Results for crystals of three elements: density and mean nearest-neighbour distance

The density and mean nearest-neighbour distance given here for 19 crystals of three elements were obtained by calculation, with optPBE-vdW as the method and VASP 6.6.1 as the code. The mean atomic mass is taken from the chemical formula and does not depend on the calculations.

| crystal | density (g/cm³) | mean nearest-neighbour distance (Å) | mean atomic mass (u) |
|---|---|---|---|
| Y3ScS4 (Pm-3m) | 4.4 | 2.743 | 55.0 |
| InCuTe2 (I-42d) | 5.7 | 2.687 | 108.4 |
| Sn2TeS3 (R-3m) | 4.7 | 2.686 | 76.9 |
| HfTiSe4 (P2/m) | 6.1 | 2.616 | 90.4 |
| HfTi3Se8 (P-3m1) | 5.5 | 2.597 | 79.5 |
| Hf3SeS5 (R3) | 6.0 | 2.574 | 86.1 |
| Al5InAs6 (C222) | 3.9 | 2.504 | 58.3 |
| Ti2AlC (P6_3/mmc) | 4.0 | 2.311 | 33.7 |
| SrAuO2 (P4/mmm) | 8.4 | 2.291 | 79.1 |
| Ta3NbN2 (P3m1) | 13.4 | 2.189 | 110.6 |
| KTaO3 (cubic perovskite) | 6.8 | 2.183 | 53.6 |
| SrCuO2 (P4/mmm) | 5.6 | 2.149 | 45.8 |
| TiVN2 (P4/mmm) | 5.7 | 2.097 | 31.7 |
| TiVN2 (R-3m) | 5.7 | 2.094 | 31.7 |
| CdTiO3 (I4/mcm) | 6.0 | 2.050 | 41.7 |
| Sc3AlN4 (Amm2) | 3.2 | 2.011 | 27.2 |
| MnCdO3 (I4/mcm) | 6.7 | 2.008 | 43.1 |
| CdGeO3 (R-3) | 6.5 | 1.981 | 46.6 |
| B2AsN (P-4m2) | 4.7 | 1.798 | 27.6 |

Of the crystals in the table, Y3ScS4 has the largest mean nearest-neighbour distance, at 2.743 Å, and B2AsN the smallest mean nearest-neighbour distance, at 1.798 Å. Comparing the columns shows that a larger mean nearest-neighbour distance mostly accompanies a higher mean atomic mass, even if the pattern has exceptions. The tendency does not hold for Ta3NbN2 and Y3ScS4. Here the crystal with the higher mean atomic mass is Ta3NbN2 (110.6 u against 55.0 u), but the mean nearest-neighbour distance of Ta3NbN2 (2.189 Å) is smaller than that of Y3ScS4 (2.743 Å). Likewise, CdGeO3 has a higher mean atomic mass than TiVN2 (P4/mmm) (46.6 u against 31.7 u), and still the mean nearest-neighbour distance of CdGeO3 is smaller, with 1.981 Å compared with 2.097 Å.